### Memo on distance to the site's neighbours and change in volume per atom of point defects in crystals that contain barium

I ran MACE-MPA-0 calculations in MACE for 14 point defects in crystals that contain barium and collected their distance to the site's neighbours and change in volume per atom in the table below.

| crystal | crystal structure | defect | mean distance to neighbours (Å) | change in volume (%) |
|---|---|---|---|---|
| BaPbO3 | I4/mcm | 8.33% F | 2.342 | 2.6 |
| BaIF | P4/nmm | 12.5% S | 4.036 | 1.8 |
| Ba3Na2SrLi2H12 | P-4m2 | Mg-doped, cell of 40 atoms | 1.914 | 1.4 |
| BaGeB2O6 | R-3 | 7.14% Al | 1.801 | 1.3 |
| BaSrTi2O6 | R3m | 16.7% F | 2.155 | 1.0 |
| BaNa4N2 | I4_1/amd | O-doped, cell of 28 atoms | 2.186 | 0.8 |
| BaLiP | P-62m | Se-doped, cell of 27 atoms | 3.099 | 0.7 |
| Ba3ZrSn2O9 | P4/mmm | N-doped, cell of 30 atoms | 2.098 | 0.3 |
| BaTiO3 | P4mm | 12.5% Mg | 2.145 | 0.0 |
| Ba2ZrHfO6 | P4/mmm | Sn-doped, cell of 40 atoms | 2.108 | −0.2 |
| BaI2 | Pnma | 12.5% Se | 3.274 | −0.5 |
| BaSr | CsCl type | Na-doped, cell of 32 atoms | 4.109 | −1.0 |
| BaPd2P2 | P4/mmm | 25% La | 3.395 | −5.6 |
| Ba3C | P6_3/mcm | 16.7% Zr | 2.063 | −12.7 |

Comparing distance to the site's neighbours with change in volume per atom across these crystals gives no recognisable trend.